Change in volume per atom, distance to the site's neighbours and density of states near the Fermi level of point defects in crystals that contain germanium

The change in volume per atom, distance to the site's neighbours and density of states near the Fermi level shown below for 9 point defects in crystals that contain germanium were calculated with revTPSS, with every run done in VASP.

| crystal | crystal structure | defect | change in volume (%) | mean distance to neighbours (Å) | DOS within 0.4 eV of the Fermi level (states/eV per atom) |
|---|---|---|---|---|---|
| MnAlGe | P4/nmm | 25% Si | −1.409 | 2.570 | 0.4 |
| Si3GeSn4 | Pm | 25% Sb | 0.616 | 2.743 | 0.3 |
| WSiGe | I4mm | 20% Ta | 1.444 | 2.678 | 0.2 |
| Ti4Ni4Si3Ge | Pm | 25% Sc | 3.174 | 2.757 | 0.6 |
| Si2GeSn | P3m1 | 25% Ga | 1.084 | 2.478 | 0.2 |
| W2Si3Ge | I4_1md | As-doped, cell of 24 atoms | 0.948 | 2.669 | 0.2 |
| SiGe2Sn | P3m1 | 12.5% Bi | 0.908 | 2.735 | 0.2 |
| GeSnSb2 | R3m | 25% Se | −4.377 | 2.760 | 0.4 |
| Si3GeSn2 | P3m1 | 25% Bi | 3.493 | 2.849 | 0.3 |

- We see no consistent pattern linking distance to the site's neighbours to change in volume per atom among these crystals.
- Ti4Ni4Si3Ge with 25% Sc and GeSnSb2 with 25% Se have nearly the same distance to the site's neighbours (2.757 Å and 2.760 Å), but their change in volume per atom differs clearly: 3.174 % against −4.377 %.
- Si3GeSn2 with 25% Bi has the largest change in volume per atom in the set, at 3.493 %, while the smallest change in volume per atom belongs to GeSnSb2 with 25% Se, at −4.377 %.